# Calculated effective electron mass and formation energy of crystals that contain zinc

We calculate the effective electron mass and formation energy of 8 crystals that contain zinc with PBE, using VASP 6.6.1, and collect the results in the table below.

<table>
<tr><th>crystal</th><th>electron mass (mₑ)</th><th>formation energy (eV/atom)</th></tr>
<tr><td>Zn6Te3Se2S (P31m)</td><td>0.09</td><td>-0.555</td></tr>
<tr><td>Zn6Hg2SeS7 (P3m1)</td><td>0.11</td><td>-0.592</td></tr>
<tr><td>Zn7Se3S4 (R3m)</td><td>0.13</td><td>-0.750</td></tr>
<tr><td>Mg3ZnCd2Hg2Se8 (Cm)</td><td>0.09</td><td>-0.753</td></tr>
<tr><td>ZnS (zinc blende)</td><td>0.17</td><td>-0.805</td></tr>
<tr><td>Mg2Zn3Se2S3 (R3m)</td><td>0.17</td><td>-0.972</td></tr>
<tr><td>Zn2GaIn3O8 (Cm)</td><td>0.15</td><td>-1.557</td></tr>
<tr><td>ScZn3GaO6 (R3m)</td><td>0.22</td><td>-1.895</td></tr>
</table>

The highest formation energy belongs to Zn6Te3Se2S, with -0.555 eV/atom. At the other end, the formation energy of ScZn3GaO6 is lowest, with -1.895 eV/atom. Crystals with a larger effective electron mass tend to have a lower formation energy, although the trend is not strict.

Zn6Hg2SeS7 departs from this trend: its effective electron mass is larger than that of Mg3ZnCd2Hg2Se8 (0.11 mₑ against 0.09 mₑ), yet its formation energy is higher (-0.592 eV/atom against -0.753 eV/atom). Averaged over the 5 crystals that contain selenium, the formation energy is -0.724 eV/atom, compared with -1.419 eV/atom for the rest. Some of these crystals exist only on paper, and calculations of this kind do not tell whether the others can be made.